# Computed substitution energy and density of states near the Fermi level of aluminium-doped crystals

This entry collects substitution energy and density of states near the Fermi level of 17 aluminium-doped crystals, each obtained with PBEsol in GPAW.

| crystal | crystal structure | defect | substitution energy (eV) | DOS within 0.4 eV of the Fermi level (states/eV per atom) |
|---|---|---|---|---|
| Fe3Si | Fm-3m | Al-doped, cell of 32 atoms | 0.65 | 0.867 |
| Ga4Ru3 | C2/m | Al-doped, −0.5% biaxial strain in the (100) plane, cell of 35 atoms | -0.12 | 0.714 |
| Ni2Si | Pnma | Al-doped, cell of 24 atoms | 0.72 | 0.422 |
| NiCuAgSn | F-43m | Al-doped, cell of 32 atoms | -0.43 | 0.398 |
| Zr2InC | P6_3/mmc | Al-doped, cell of 32 atoms | 0.35 | 0.335 |
| Ti3SiC2 | P6_3/mmc | Al-doped, cell of 48 atoms | 0.51 | 0.295 |
| Pd2Si | P-62m | Al-doped, cell of 27 atoms | 0.18 | 0.256 |
| PdPt3Si2Ge2 | Pm | Al-doped, cell of 32 atoms | -0.66 | 0.253 |
| Pt2SiGe | Pmn2_1 | Al-doped, cell of 32 atoms | -1.10 | 0.249 |
| CoNiSi4 | Pmmn | Al-doped, cell of 24 atoms | 0.01 | 0.227 |
| Si3Ge3C2 | P3m1 | Al-doped, cell of 32 atoms | -1.40 | 0.215 |
| Ge | Ia-3 | Al-doped, cell of 32 atoms | 0.06 | 0.186 |
| Si2GeC | Pmn2_1 | Al-doped, cell of 32 atoms | -0.95 | 0.141 |
| Si5Ge4C | R3m | Al-doped, cell of 30 atoms | 0.51 | 0.133 |
| Si5Sn | P3m1 | Al-doped, cell of 36 atoms | 0.27 | 0.113 |
| SiGe2Sn | P3m1 | Al-doped, cell of 36 atoms | 0.10 | 0.108 |
| Si5Ge2Sn | P3m1 | Al-doped, cell of 32 atoms | 0.25 | 0.102 |

The substitution energy of Al-doped Ni2Si, 0.72 eV, is the highest substitution energy listed, while that of Al-doped Si3Ge3C2, -1.40 eV, is the lowest substitution energy. In this set, densities of states near the Fermi level and substitution energies vary without any clear connection. The defects are neutral, and their energies are for atoms exchanged with the pure elements.